## Results for crystals of three elements: elastic constant C33 and electronic permittivity

For 19 crystals of three elements, the elastic constant C33 and electronic permittivity come from calculations with PBEsol in VASP. The table collects them.

\begin{tabular}{lrrr}
\hline
crystal & structure & C33 (GPa) & electronic relative permittivity \\
\hline
K4SeS & R-3m & 30.12 & 3.3 \\
CsLiS & P6\_3/mmc & 52.43 & 4.0 \\
LiAsF6 & R-3 & 56.88 & 2.1 \\
YAsO3 & R3m & 62.87 & 3.5 \\
CsInSe2 & I4/mcm & 73.19 & 5.6 \\
Mg2PI & R-3m & 79.90 & 7.6 \\
KLuF4 & R-3m & 86.09 & 2.2 \\
SnSb2O6 & P-31m & 99.11 & 5.3 \\
CaZn3O4 & I-42m & 130.53 & 4.4 \\
Zn2BeS3 & R3m & 172.01 & 5.8 \\
GaAlP2 & P3m1 & 180.83 & 9.5 \\
LuYO3 & R32 & 190.29 & 4.3 \\
ScAl2N3 & I-4m2 & 244.26 & 5.6 \\
ZnGeN2 & I-42d & 256.80 & 6.1 \\
Si2SnC3 & I-4m2 & 309.34 & 8.0 \\
AlInO3 & R-3 & 317.38 & 4.1 \\
ZrTiO4 & R-3m & 325.94 & 7.9 \\
ScAgO2 & P6\_3/mmc & 355.30 & 6.1 \\
Si5PbC6 & P31m & 490.96 & 8.5 \\
\hline
\end{tabular}

Crystals with a higher electronic permittivity mostly have a higher elastic constant C33 as well. Mg2PI and AlInO3 go against this. Mg2PI has a higher electronic permittivity (7.6 against 4.1), yet its elastic constant C33 is lower (79.90 GPa against 317.38 GPa). GaAlP2 and ScAgO2 form one more exception. The electronic permittivity is higher for GaAlP2 (9.5) than for ScAgO2 (6.1). The elastic constant C33, however, is lower for GaAlP2. It is 180.83 GPa, compared with 355.30 GPa for ScAgO2. The electronic permittivity is highest for GaAlP2 (9.5) and lowest for LiAsF6 (2.1).